This table holds calculated band gap and shortest interatomic distance for 12 crystals of space group P4/nmm. The method is PBEsol, and the program is the unnamed code.

```
crystal  band gap (eV)  shortest distance (Å)
LaOF              4.61                  2.375
BeS               3.39                  2.113
PbClF             3.35                  2.523
LaCuSeO           1.42                  2.356
LaAgSO            1.32                  2.359
WO3               0.57                  1.755
ZrSeO             0.42                  2.194
LiFeAs            0.00                  2.308
SnO               0.00                  2.211
LaN               0.00                  2.558
LaFeAsO           0.00                  2.307
Mg2Si             0.00                  2.671
```

Sorting by shortest interatomic distance leaves the band gap without a clear pattern.

With PBEsol, calculated band gaps tend to be smaller than measured ones.